Crystals that contain manganese: Young's modulus, Debye temperature and longitudinal speed of sound

This table gathers 13 crystals that contain manganese and gives the Young's modulus, Debye temperature and longitudinal speed of sound of each, as MACE-MPA-0 predicts them in MACE.

```
crystal	Young's modulus (GPa)	elastic Debye temperature (K)	longitudinal speed of sound (km/s)
Mn2CdFe4Pb (R-3m)	73.30	231.8	3.93
Mn3Ga4 (Immm)	102.68	318.4	4.32
MnAlFeAu (F-43m)	116.81	288.9	4.56
Ta2VMn (P2/m)	212.13	336.5	5.07
Mn2GaCo4Sn (R-3m)	206.22	430.4	5.56
MnCoF4 (Cmm2)	87.47	406.6	5.73
MnFe2Ni3 (P2/m)	217.33	473.0	5.76
Mn4AlGaC2 (P-6m2)	204.88	534.2	6.02
Mn3Si (Pm-3n)	257.11	563.0	6.43
Mg6MnO8 (Fm-3m)	224.13	770.8	8.51
VMn3Al2B4 (Cm)	351.20	791.2	8.62
MnCr2B2 (P4/mbm)	455.59	837.1	8.71
Ti2MnB6 (R-3m)	505.96	1093.2	10.44
```

Where the Debye temperature is higher, the Young's modulus tends to be higher too. The trend does not hold for MnCoF4 and MnAlFeAu. The Debye temperature of MnCoF4 (406.6 K) exceeds that of MnAlFeAu (288.9 K), while the Young's modulus of MnCoF4 (87.47 GPa) is lower than the 116.81 GPa of MnAlFeAu. A further counterexample comes from Mn4AlGaC2 and Ta2VMn. Mn4AlGaC2 carries the higher Debye temperature (534.2 K against 336.5 K), and still its Young's modulus comes out lower, at 204.88 GPa compared with 212.13 GPa for Ta2VMn. Between Mn2CdFe4Pb, at 73.30 GPa, and Ti2MnB6, at 505.96 GPa, lie the Young's moduli of all the other crystals. On average, the Young's modulus comes to 437.58 GPa for the 3 crystals that contain boron and to 170.21 GPa for the rest.